The following 12 crystals that contain tungsten were calculated with r2SCAN in GPAW, and the table reports their formation energy and density of states near the Fermi level.

```
crystal           formation energy (eV/atom)  DOS within 0.2 eV of the Fermi level (states/eV per atom)
HfWCN (R3m)                           -0.775                                                        0.3
WP (zinc blende)                       0.535                                                        1.3
WS3 (ReO3 type)                       -0.060                                                        0.6
TaW2CN2 (P3m1)                        -0.522                                                        0.3
Ta2WMoP4 (Pmm2)                       -0.770                                                        0.4
W4MoC5 (Cm)                           -0.233                                                        0.1
HfWTe2Se2 (P2/m)                      -0.599                                                        0.5
AgW (CsCl type)                        1.276                                                        1.2
Hf2NbWC4 (C2/m)                       -0.748                                                        0.3
TaW3 (Ama2)                            0.051                                                        0.6
CoWPb2O6 (Fm-3m)                      -1.648                                                        0.5
TaNb2Al2W3 (C2)                       -0.145                                                        1.0
```

Taken as a whole, the entries with a higher formation energy also show a higher density of states near the Fermi level in most cases. W4MoC5 and CoWPb2O6 run counter to this tendency. W4MoC5 has the higher formation energy of the two, -0.233 eV/atom against -1.648 eV/atom, but a lower density of states near the Fermi level, 0.1 states/eV per atom against 0.5 states/eV per atom. The formation energy is highest for AgW and lowest for CoWPb2O6, with values of 1.276 eV/atom and -1.648 eV/atom respectively.